Calculated values of density of states near the Fermi level and surface energy are reported here for 14 films that contain titanium. All calculations used PBE as implemented in Quantum ESPRESSO 7.5.

| crystal | crystal structure | film | DOS within 0.2 eV of the Fermi level (states/eV per atom) | surface energy (J/m²) |
|---|---|---|---|---|
| Zr4TiC5(100) | C2/m | 14.2 Å | 0.367 | 3.6 |
| TiTaSi4(110) | F222 | 8.3 Å | 0.555 | 2.4 |
| TiTa(010) | Cmmm | 13.9 Å | 1.781 | 2.1 |
| TiH2(111) | fluorite | 17.9 Å | 0.675 | 1.3 |
| TiC(001) | rock salt | 10.8 Å | 0.153 | 1.6 |
| Zr2Ti3N5(100) | C2/m | 9.0 Å | 0.524 | 2.6 |
| TiNbSi2(100) | Immm | 5.4 Å | 0.896 | 1.9 |
| TiFe2Mo(110) | P4/mmm | 6.3 Å | 0.911 | 2.4 |
| TiWO4(100) | I-4m2 | 3.9 Å | 0.505 | 0.7 |
| TiNi(100) | Cmcm | 8.4 Å | 1.015 | 2.1 |
| Ti2PBr(11-20) | P-6m2 | 10.0 Å | 0.946 | 0.9 |
| Hf2TiN3(001) | I4/mmm | 20.2 Å | 0.364 | 1.2 |
| TiAs(11-20) | P6_3/mmc | 5.5 Å | 0.682 | 1.4 |
| TiRuO4(010) | Cmmm | 10.0 Å | 0.463 | 0.6 |

Sorting the entries by surface energy does not produce any clear trend in density of states near the Fermi level. The surface energy ranges from 0.6 J/m² for TiRuO4(010) to 3.6 J/m² for Zr4TiC5(100).